Computed density, Young's modulus, bulk modulus and formation energy of crystals of space group Amm2

Using UPET 0.3.1 with PET-OMat-S, we calculated the density, Young's modulus, bulk modulus and formation energy of 10 crystals of space group Amm2, and the results are collected in the table.

```
crystal	density (g/cm³)	Young's modulus (GPa)	bulk modulus (GPa)	formation energy (eV/atom)
Mg4GaInAg2S8	3.4	50	54	-0.950
Ca2CdPd	4.6	41	36	-0.498
Ti3VSi8	4.1	224	136	-0.494
AlGa3SbAsP2	4.4	96	63	-0.339
ZrMoSi3Ge	6.2	226	142	-0.309
Fe3NiSi2	7.1	145	170	-0.280
MgZr2In2CdNi4	7.6	100	101	-0.268
TaNb5C6	8.5	231	267	-0.154
ZrMoH	7.7	154	149	-0.075
InNi2Cu	9.2	128	141	-0.061
```

Sorting by Young's modulus shows a tendency: the higher the Young's modulus, the higher the bulk modulus, with some departures. Ti3VSi8 and Fe3NiSi2 run against this tendency: Ti3VSi8 has the higher Young's modulus of the two (224 GPa against 145 GPa), yet its bulk modulus is lower (136 GPa against 170 GPa). At 267 GPa, the bulk modulus of TaNb5C6 is the highest listed. Ca2CdPd sits at the other end with 36 GPa. Calculations of this kind do not show whether all of these crystals can be made. Some exist only on paper.